The maximum atomic spin moment and gap between filled and empty levels of point defects in crystals that contain oxygen

For 15 point defects in crystals that contain oxygen I calculated the maximum atomic spin moment and gap between filled and empty levels with SCAN, running the calculations in VASP 6.6.1. The results are in the table that follows. Before these calculations, I relaxed the crystal structures with r2SCAN.

```
crystal    crystal structure                                      defect  max. spin moment of an atom (μB)  gap between filled and empty levels (eV)
Na14Mn2O9                P-3  Na vacancy (site 1 of 3), cell of 24 atoms                              4.36                                      0.00
BiVO4               I4_1/amd                  Si-doped, cell of 36 atoms                              0.92                                      0.93
ZrO2                P4_2/nmc                  Ta-doped, cell of 24 atoms                              0.69                                      0.10
ZrSi3O8                 Cmmm  Si vacancy (site 2 of 2), cell of 23 atoms                              0.65                                      0.00
Al2O3                    R-3  Al vacancy (site 3 of 3), cell of 39 atoms                              0.59                                      0.38
Sc2TaNbO8               Immm                                     12.5% N                              0.56                                      0.51
ScGa2InO6                 R3  Ga vacancy (site 2 of 2), cell of 39 atoms                              0.54                                      0.67
SiCO4                   P2_1                  Ga-doped, cell of 24 atoms                              0.54                                      0.57
GeSnO4                    Pc                  Al-doped, cell of 24 atoms                              0.46                                      0.65
TiO2                  rutile                                    12.5% Br                              0.39                                      0.00
SnSiO4                C222_1                  Sb-doped, cell of 24 atoms                              0.22                                      0.85
KNa2AsO4               I-42m                  Si-doped, cell of 32 atoms                              0.21                                      0.00
ScTaSi2O8              I-4m2                  Sb-doped, cell of 36 atoms                              0.20                                      0.49
AgReO4                I4_1/a                Ag vacancy, cell of 47 atoms                              0.12                                      0.00
Li2ZrTeO6                 R3  Li vacancy (site 1 of 2), cell of 39 atoms                              0.11                                      0.00
```

If I take the 3 crystals that contain zirconium, their gaps between filled and empty levels average 0.03 eV. For the rest of the table the average is 0.42 eV. If I sort the crystals by gap between filled and empty levels, the maximum atomic spin moments show no clear pattern along the list.